## A table of maximum shift of a host atom and gap between filled and empty levels for point defects in crystals that contain hafnium

Using Quantum ESPRESSO with PBEsol, the maximum shift of a host atom and gap between filled and empty levels of 10 point defects in crystals that contain hafnium were calculated, and they are listed in the following table.

```
crystal     crystal structure                                             defect  max. shift of a host atom (Å)  gap between filled and empty levels (eV)
ZrHfO4                 Pmn2_1                Zr-on-Hf antisite, cell of 24 atoms                          0.016                                       3.7
Ba3HfTi2O9               Cmm2         O vacancy (next to 2 Hf), cell of 29 atoms                          0.056                                       0.0
HfWO5                  Pmc2_1                  Xe interstitial, cell of 29 atoms                          0.532                                       2.3
HfSiC2                    R3m                   H interstitial, cell of 29 atoms                          0.132                                       0.0
Zr2HfTiO8                 I-4  Hf-on-Zr antisite (4-fold site), cell of 24 atoms                          0.019                                       3.4
Ba2HfTiO6                Amm2                  Ba interstitial, cell of 31 atoms                          0.736                                       0.0
HfSi4GeN8                 I-4                  Si interstitial, cell of 29 atoms                          1.067                                       0.5
ZrHf2TiO8                C2/m                Zr-on-Hf antisite, cell of 36 atoms                          0.013                                       2.6
HfO2                 P4_2/nmc                        O vacancy, cell of 23 atoms                          0.070                                       1.4
HfSiSn2O8                Immm                Hf-on-Sn antisite, cell of 24 atoms                          0.034                                       2.3
```

The maximum shift of a host atom and the gap between filled and empty levels tend to move in opposite directions: a larger maximum shift of a host atom usually goes with a smaller gap between filled and empty levels. The tendency does not hold for the Xe interstitial in HfWO5 and the O vacancy in Ba3HfTi2O9. Although the maximum shift of a host atom of the Xe interstitial in HfWO5 is larger (0.532 Å against 0.056 Å), its gap between filled and empty levels is larger (2.3 eV against 0.0 eV).

The Si interstitial in HfSi4GeN8 and the H interstitial in HfSiC2 form another exception: the Si interstitial in HfSi4GeN8 has the larger maximum shift of a host atom (1.067 Å against 0.132 Å), but its gap between filled and empty levels of 0.5 eV is larger than the 0.0 eV of the H interstitial in HfSiC2. On average, the maximum shift of a host atom is 0.016 Å for the 3 crystals that contain zirconium and 0.375 Å for the rest.